This page collects the mean nearest-neighbour distance, density and density of states near the Fermi level of 11 crystals of space group R-3m, as calculated with LDA in SIESTA. The mean atomic mass depends only on the formula, so it is not an outcome of the calculations.

<table>
<tr><th>crystal</th><th>mean nearest-neighbour distance (Å)</th><th>density (g/cm³)</th><th>mean atomic mass (u)</th><th>DOS within 0.2 eV of the Fermi level (states/eV per atom)</th></tr>
<tr><td>NiPt</td><td>2.579</td><td>16.6</td><td>127</td><td>1.53</td></tr>
<tr><td>TaTe2</td><td>2.772</td><td>9.4</td><td>145</td><td>0.63</td></tr>
<tr><td>GaAlAs2</td><td>2.627</td><td>5.6</td><td>62</td><td>0.49</td></tr>
<tr><td>Al4Rh</td><td>2.625</td><td>4.7</td><td>42</td><td>0.44</td></tr>
<tr><td>GePb</td><td>2.712</td><td>8.9</td><td>140</td><td>0.42</td></tr>
<tr><td>Pt3Te4</td><td>2.646</td><td>11.3</td><td>157</td><td>0.33</td></tr>
<tr><td>ReB3</td><td>1.827</td><td>10.3</td><td>55</td><td>0.33</td></tr>
<tr><td>Cu3Pt</td><td>2.499</td><td>13.2</td><td>96</td><td>0.32</td></tr>
<tr><td>Zr3TiN4</td><td>2.215</td><td>7.1</td><td>47</td><td>0.32</td></tr>
<tr><td>ScTiN2</td><td>2.128</td><td>5.1</td><td>30</td><td>0.31</td></tr>
<tr><td>ZrHfC2</td><td>2.299</td><td>10.0</td><td>73</td><td>0.15</td></tr>
</table>

Broadly speaking, crystals whose mean atomic mass is higher mostly have a larger mean nearest-neighbour distance too. This does not hold for ZrHfC2 and Al4Rh. The mean atomic mass of ZrHfC2 is higher (73 u against 42 u), but its mean nearest-neighbour distance of 2.299 Å is smaller than the 2.625 Å of Al4Rh. The mean nearest-neighbour distance ranges from 1.827 Å for ReB3 up to 2.772 Å for TaTe2.